Each row is one of 11 crystals of space group P2_1/c. The mean nearest-neighbour distance and formation energy come from calculations with PET-OMAD-S. The program was UPET 0.3.1.

<table>
<tr><th>crystal</th><th>mean nearest-neighbour distance (Å)</th><th>formation energy (eV/atom)</th></tr>
<tr><td>AgP2</td><td>2.28</td><td>-0.03</td></tr>
<tr><td>TiMoN</td><td>2.02</td><td>-1.01</td></tr>
<tr><td>CsBSe3</td><td>2.36</td><td>-0.58</td></tr>
<tr><td>K2SnCl6</td><td>2.61</td><td>-1.52</td></tr>
<tr><td>ZrHfSe4</td><td>2.62</td><td>-1.20</td></tr>
<tr><td>AgSb2</td><td>2.72</td><td>0.13</td></tr>
<tr><td>PtI2</td><td>2.61</td><td>-0.26</td></tr>
<tr><td>CuTe2I</td><td>2.55</td><td>-0.14</td></tr>
<tr><td>RuSbS</td><td>2.40</td><td>-0.53</td></tr>
<tr><td>CuP2</td><td>2.21</td><td>-0.15</td></tr>
<tr><td>BaSnS2</td><td>2.70</td><td>-1.33</td></tr>
</table>

Knowing the formation energy of a crystal here does not help to guess its mean nearest-neighbour distance. Of all the crystals here, AgSb2 has the largest mean nearest-neighbour distance: 2.72 Å. At the other end sits TiMoN, with 2.02 Å.